This table gathers calculated values of the formation energy, maximum zone-centre phonon frequency without LO shift and transverse speed of sound for 12 crystals of space group C2/m. All of them come from MACE-MPA-0 calculations run in MACE 0.3.16.

```
crystal     formation energy (eV/atom)  max. phonon at Γ, no LO shift (cm⁻¹)  transverse speed of sound (km/s)
Zr5WN6                          -1.464                                 466.7                              3.59
VMnSi4                          -0.413                                 375.3                              4.88
Hf3CrN4                         -1.436                                 510.8                              2.84
Li5TaSe5                        -1.011                                 352.0                              1.93
TiZnO3                          -2.466                                 790.6                              3.03
In3Ag5O4                        -0.331                                 442.8                              1.00
ZnAg2SnO4                       -1.158                                 580.1                              2.25
LiLa3Au2O6                      -2.537                                 597.1                              2.01
CoCu2Ag                          0.254                                 219.0                              2.25
In2Ni3Bi2                       -0.040                                 178.2                              1.64
CoCu                             0.151                                 251.2                              2.79
FeCo2Ni2                        -0.008                                 242.3                              3.18
```

Across the table, crystals with a higher formation energy mostly have a lower maximum zone-centre phonon frequency without LO shift, although the link is not strict. The tendency does not hold for In3Ag5O4 and Li5TaSe5. Here the crystal with the higher formation energy is In3Ag5O4 (-0.331 eV/atom against -1.011 eV/atom), but the maximum zone-centre phonon frequency without LO shift of In3Ag5O4 (442.8 cm⁻¹) is higher than that of Li5TaSe5 (352.0 cm⁻¹). Another case that does not follow the tendency involves ZnAg2SnO4 and Zr5WN6. The formation energy of ZnAg2SnO4 is higher (-1.158 eV/atom against -1.464 eV/atom), but its maximum zone-centre phonon frequency without LO shift of 580.1 cm⁻¹ is higher than that of Zr5WN6, which is 466.7 cm⁻¹. For the 4 entries that contain oxygen, the maximum zone-centre phonon frequency without LO shift averages 602.6 cm⁻¹, compared with 324.4 cm⁻¹ for all other entries.